Point defects in crystals that contain hafnium: outward shift of the neighbours and defect formation energy

For 15 point defects in crystals that contain hafnium, the outward shift of the neighbours and defect formation energy given here were calculated with PBE, using VASP.

```
crystal,crystal structure,defect,mean outward shift of neighbours (Å),defect formation energy (eV)
HfSi2SnO8,I-4m2,"Si vacancy (site 2 of 2), cell of 35 atoms",0.18,13.9
Ba2HfTiO6,Amm2,"Ba vacancy, cell of 29 atoms",0.05,8.4
HfC,P6_3mc,"Hf vacancy (site 1 of 2), cell of 31 atoms",0.16,7.8
HfSn3O8,P2/m,"O vacancy (site 4 of 4), cell of 23 atoms",0.01,4.2
HfSiO4,F-43m,"Si-on-Hf antisite, cell of 24 atoms",-0.26,3.2
HfTi3CN3,P4/mmm,"Ti vacancy (next to 6 N), cell of 31 atoms",0.10,3.1
HfTaN2,P-6m2,"N vacancy, cell of 35 atoms",0.00,2.9
HfTiN2,Cm,"Hf vacancy (site 3 of 3), cell of 23 atoms",0.08,2.6
ZrHfN2,P4/mmm,"Zr vacancy, cell of 31 atoms",0.04,2.5
Hf2AlW2C3,P-3m1,"Al vacancy, cell of 47 atoms",0.02,2.5
Hf3TiN4,I4/mmm,"Hf vacancy (site 1 of 2), cell of 31 atoms",0.06,2.4
HfPtSi,Pnma,"Si-on-Pt antisite, cell of 24 atoms",-0.02,2.4
Hf4TiCN4,R3m,"C-on-N antisite (site 4 of 4), cell of 30 atoms",-0.02,1.3
ZrHf4C5,R-3m,"C vacancy (site 1 of 3), cell of 29 atoms",0.10,1.0
ZrHfSi2O8,I-4m2,"Hf-on-Si antisite (site 2 of 2), cell of 36 atoms",0.23,0.9
```

No consistent relation between the defect formation energy and the outward shift of the neighbours can be seen in these data. At the upper end of the outward shift of the neighbours values stands the Hf-on-Si antisite in ZrHfSi2O8, with 0.23 Å. At the lower end stands the Si-on-Hf antisite in HfSiO4, with −0.26 Å.